We use GPAW to calculate, with PBEsol, the density of states near the Fermi level and defect formation energy of 13 oxygen interstitials. The table collects the results.

```
crystal    crystal structure                                                                      defect  DOS within 0.4 eV of the Fermi level (states/eV per atom)  defect formation energy (eV)
CaAl2            cubic Laves                                            O interstitial, cell of 25 atoms                                                      0.473                          -3.8
Al6Fe                   Cmcm                                            O interstitial, cell of 29 atoms                                                      0.358                          -2.1
SiGe3Sn2                P3m1                                            O interstitial, cell of 25 atoms                                                      0.066                          -2.0
BaSrNb2O6              Fm-3m                                            O interstitial, cell of 31 atoms                                                      0.222                          -1.7
ZrTiSi4                 P2/c                                            O interstitial, cell of 37 atoms                                                      0.334                          -1.5
TaNb2N3                P-6m2  O interstitial, +1.5% biaxial strain in the (0001) plane, cell of 25 atoms                                                      0.073                           0.0
PdTe2              CdI2 type                                            O interstitial, cell of 28 atoms                                                      0.437                           0.1
Mo3Si                  Pm-3n                                            O interstitial, cell of 33 atoms                                                      0.476                           1.0
WSi2                  I4/mmm                                            O interstitial, cell of 28 atoms                                                      0.187                           2.0
IrSnO4                I4_1md                                            O interstitial, cell of 25 atoms                                                      0.383                           2.4
WMoN2                   P3m1                                            O interstitial, cell of 33 atoms                                                      0.344                           2.5
Sr2CuAsO6              Fm-3m                                            O interstitial, cell of 41 atoms                                                      0.386                           2.9
MoN                   P6_3mc                                            O interstitial, cell of 33 atoms                                                      0.422                           4.4
```

We see no clear link between the density of states near the Fermi level and the defect formation energy here. Of all entries, the O interstitial in MoN shows the highest defect formation energy (4.4 eV), while the O interstitial in CaAl2 shows the lowest defect formation energy (-3.8 eV). The density of states near the Fermi level hardly separates the O interstitial in CaAl2 (0.473 states/eV per atom) from the O interstitial in Mo3Si (0.476 states/eV per atom), but the defect formation energy does, with -3.8 eV against 1.0 eV. The mean defect formation energy comes to 2.6 eV for the 3 crystals that contain molybdenum, against -0.4 eV for the rest. These are neutral defects. Their energies use the pure elements as the reservoir for exchanged atoms.